Each row of the table is one of 10 crystals of space group Cc that contain oxygen, and the columns give the volume per atom and density. These values were obtained by calculation with PET-OMAD-S in UPET.

| crystal | volume per atom (Å³) | density (g/cm³) |
|---|---|---|
| Ti2N2O | 10.2 | 4.5 |
| NbVO5 | 11.2 | 4.8 |
| Mg2VInO6 | 11.9 | 4.3 |
| Hf2N2O | 12.3 | 10.8 |
| Zr2N2O | 12.6 | 6.0 |
| SiGeN2O | 12.9 | 3.7 |
| SiO2 | 15.4 | 2.2 |
| GeO2 | 16.3 | 3.6 |
| SnSiO4 | 17.2 | 3.4 |
| TiSnO4 | 24.2 | 2.6 |

Scanning the volume per atom column, you will find the largest value for TiSnO4, at 24.2 Å³, and the smallest for Ti2N2O, at 10.2 Å³. Sort the rows by density and the volume per atom mostly drops as you go, so a higher density usually means a smaller volume per atom. The trend breaks for Hf2N2O and Ti2N2O: Hf2N2O has a higher density (10.8 g/cm³, against 4.5 g/cm³ for Ti2N2O), but the volume per atom of Hf2N2O is larger, at 12.3 Å³ against 10.2 Å³. The higher density of Hf2N2O comes from the mass of its atoms. They average 80 u, against 28 u for Ti2N2O, and this more than makes up for the larger volume per atom of Hf2N2O. We can also point to Zr2N2O and Mg2VInO6 as an exception. The values of density are 6.0 g/cm³ and 4.3 g/cm³, so Zr2N2O has the higher density. Its volume per atom, though, is larger than that of Mg2VInO6, with 12.6 Å³ against 11.9 Å³. Why is Zr2N2O denser than Mg2VInO6 when its atoms take up more room? The answer is atomic mass: the average atom in Zr2N2O weighs 45 u, while in Mg2VInO6 it weighs 31 u. Averaged over the 4 crystals that contain nitrogen, the volume per atom is 12.0 Å³, compared with 16.0 Å³ for the remaining crystals.